**Volume per atom and density of crystals that contain selenium**

For 15 crystals that contain selenium, the volume per atom and density given below were calculated with BLYP+D3(BJ), using VASP. The mean atomic mass is determined by the formula and requires no calculation.

| crystal | volume per atom (Å³) | mean atomic mass (u) | density (g/cm³) |
|---|---|---|---|
| PbSe (CsCl type) | 26.5 | 143.09 | 9.0 |
| PbSe (rock salt) | 29.3 | 143.09 | 8.1 |
| HgSe (zinc blende) | 30.1 | 139.78 | 7.7 |
| Bi2Se3 (R-3m) | 28.4 | 130.97 | 7.7 |
| PtSe2 (CdI2 type) | 20.1 | 117.67 | 9.7 |
| TaSe2 (CdI2 type) | 21.1 | 112.96 | 8.9 |
| SnSe (rock salt) | 27.3 | 98.84 | 6.0 |
| CdSe (rock salt) | 23.0 | 95.69 | 6.9 |
| CdSe (wurtzite) | 28.9 | 95.69 | 5.5 |
| YSe (rock salt) | 23.3 | 83.94 | 6.0 |
| ZnSe (P4/nmm) | 21.2 | 72.18 | 5.7 |
| TiSe (P4/nmm) | 20.6 | 63.42 | 5.1 |
| CaSe (zinc blende) | 33.9 | 59.52 | 2.9 |
| MgSe (rock salt) | 19.5 | 51.64 | 4.4 |
| Li2Se (antifluorite) | 15.7 | 30.95 | 3.3 |

PtSe2 has the highest density in the table, 9.7 g/cm³. The lowest value, 2.9 g/cm³, belongs to CaSe. Crystals with a higher density generally have a higher mean atomic mass as well.

Although PtSe2 has a higher density than PbSe (rock salt) (9.7 g/cm³ and 8.1 g/cm³), its mean atomic mass of 117.67 u is lower than the 143.09 u of PbSe (rock salt). The lower density of PbSe (rock salt) relative to PtSe2, despite its heavier atoms, follows from its volume per atom: 29.3 Å³ for PbSe (rock salt) compared with 20.1 Å³ for PtSe2. TaSe2 and HgSe also run counter to the tendency. Although TaSe2 has the higher density, at 8.9 g/cm³ compared with 7.7 g/cm³, its mean atomic mass of 112.96 u is lower than the 139.78 u of HgSe. Although its atoms are heavier, HgSe is the less dense of the two because they occupy more space, with a volume per atom of 30.1 Å³ against 21.1 Å³ for TaSe2.